Listed here are 9 crystals of space group P1 with their mean nearest-neighbour distance, formation energy, density and band gap. All values were calculated with r2SCAN in the unnamed code.

| crystal | mean nearest-neighbour distance (Å) | formation energy (eV/atom) | density (g/cm³) | band gap (eV) |
|---|---|---|---|---|
| Al3Co8Si5 | 2.29 | -0.499 | 6.478 | 0.00 |
| ZnCu2GeTe2Se2 | 2.45 | -0.322 | 5.773 | 0.23 |
| ZnCdSn2As2P2 | 2.47 | -0.222 | 5.133 | 0.53 |
| AlGa2In3As6 | 2.50 | -0.440 | 5.215 | 0.66 |
| Ge3Se4O2 | 2.04 | -0.649 | 4.487 | 1.66 |
| Si2Sn2Se7S | 2.29 | -0.479 | 4.182 | 2.03 |
| GeSnSeS3 | 2.28 | -0.410 | 3.682 | 2.33 |
| ScAlGa6O12 | 1.86 | -2.403 | 5.316 | 3.49 |
| Al2Ga2SiGeO10 | 1.75 | -2.580 | 4.089 | 4.25 |

There is a tendency for the formation energy to be higher where the mean nearest-neighbour distance is larger. One case against the tendency: AlGa2In3As6, with a larger mean nearest-neighbour distance than ZnCu2GeTe2Se2 (2.50 Å against 2.45 Å), has a formation energy of -0.440 eV/atom, which is lower than the -0.322 eV/atom of ZnCu2GeTe2Se2.

Not all of these crystals need to be makeable, and calculations of this kind do not settle the question. Some exist only on paper.